Crystals of space group Imm2: computed band gaps

The band gaps of 12 crystals of space group Imm2, calculated at the LDA level with FLEUR, are listed in the table. The crystal structures had been relaxed beforehand with PBE. Mean atomic masses were obtained from the formulae rather than from the calculations.

```
crystal    mean atomic mass (u)  band gap (eV)
Al2InAs3                  65.59           0.68
Ta2AsP                   116.95           0.00
LaScAl2O6                 33.38           3.64
Al2InSb3                  89.01           0.41
LaLuAl2O6                 46.38           4.38
LaYAl2O6                  37.78           4.07
Al2InP3                   43.62           1.44
MnCrSe2                   66.22           0.00
ScAlGaN3                  30.61           1.53
SiSn                      73.40           0.00
ZrHf6MoN4                109.51           0.00
Nb2CN                     52.96           0.00
```

A steady decline in band gap is observed along the series Al2InP3 1.44 eV, Al2InAs3 0.68 eV, Al2InSb3 0.41 eV, in which one element is exchanged for successively heavier members of the same group. Crystals with a larger band gap tend to show a lower mean atomic mass.

One counterexample is found in Al2InSb3, whose band gap is larger than that of Nb2CN (0.41 eV against 0.00 eV) while its mean atomic mass is higher (89.01 u against 52.96 u). When the crystals are divided according to whether they contain lanthanum, mean band gaps of 4.03 eV (for the 3 that do) and 0.45 eV (for the others) are obtained.